Calculations with r2SCAN in VASP 6.6.1 gave the density of states near the Fermi level, mean nearest-neighbour distance and formation energy of 10 crystals that contain mercury, which are collected in this table.

| crystal | structure | DOS within 0.2 eV of the Fermi level (states/eV per atom) | mean nearest-neighbour distance (Å) | formation energy (eV/atom) |
|---|---|---|---|---|
| Y4CdAgHg2 | R-3m | 0.602 | 3.16 | -0.5031 |
| SrHg2 | P6/mmm | 0.586 | 3.10 | -0.5606 |
| Hg3As2 | Pn-3m | 0.428 | 2.81 | 0.3413 |
| In5Hg | P-6m2 | 0.421 | 3.32 | 0.0171 |
| NaHg | Cmcm | 0.354 | 3.08 | -0.2736 |
| ThHg2 | P6_3/mmc | 0.293 | 3.00 | -0.3599 |
| SrHg2As2 | P-3m1 | 0.064 | 2.81 | -0.5146 |
| Ca2HgH6 | I4/mmm | 0.060 | 2.08 | -0.2162 |
| Mg2HgO3 | I4/mmm | 0.042 | 2.11 | -1.8925 |
| Hg2GeSnSb3P | P1 | 0.027 | 2.56 | 0.0534 |

No crystal in the table had a density of states near the Fermi level above that of Y4CdAgHg2, which was 0.602 states/eV per atom, or below that of Hg2GeSnSb3P, which was 0.027 states/eV per atom. Crystals with a larger mean nearest-neighbour distance mostly had a higher density of states near the Fermi level as well.

One counterexample was In5Hg, whose mean nearest-neighbour distance of 3.32 Å was larger than that of SrHg2, at 3.10 Å. Its density of states near the Fermi level, 0.421 states/eV per atom, was nevertheless lower than the 0.586 states/eV per atom found for SrHg2. In the comparison of NaHg with Hg3As2, the tendency was broken as well. The mean nearest-neighbour distance of NaHg was larger than that of Hg3As2 (3.08 Å against 2.81 Å), but its density of states near the Fermi level was lower (0.354 states/eV per atom against 0.428 states/eV per atom). The mean nearest-neighbour distance of SrHg2, 3.10 Å, was close to that of NaHg, 3.08 Å. Their densities of states near the Fermi level differed clearly, however: 0.586 states/eV per atom against 0.354 states/eV per atom.